### Longitudinal speed of sound and elastic constant C33 across crystals that contain nitrogen

For 11 crystals that contain nitrogen, we calculated the longitudinal speed of sound and elastic constant C33 with PET-OMAD-S in UPET 0.3.1, and the results are gathered in the table below.

| crystal | longitudinal speed of sound (km/s) | C33 (GPa) |
|---|---|---|
| B4AsPN2 (P-42m) | 10.24 | 419 |
| Ti4CN3 (P4/mmm) | 9.65 | 572 |
| ScAl2InN4 (R-3m) | 8.49 | 465 |
| AlGa5N6 (P3m1) | 7.57 | 366 |
| Zr2HfCN2 (P3m1) | 6.81 | 387 |
| ZrTaN2 (P-6) | 6.61 | 556 |
| Ti2IN (P-6m2) | 6.03 | 269 |
| Sn3N4 (P31c) | 5.72 | 201 |
| Hf3Si3N8 (P31c) | 5.70 | 279 |
| AlInSbN (P3m1) | 4.04 | 140 |
| KN3 (R-3m) | 3.60 | 44 |

Crystals with a higher elastic constant C33 mostly have a higher longitudinal speed of sound as well, although this is a tendency rather than a strict rule. Not every pair follows this. Although ZrTaN2 has a higher elastic constant C33 than B4AsPN2 (556 GPa against 419 GPa), its longitudinal speed of sound is lower (6.61 km/s against 10.24 km/s). Among these crystals, Ti4CN3 has the highest elastic constant C33, at 572 GPa, and KN3 the lowest elastic constant C33, at 44 GPa.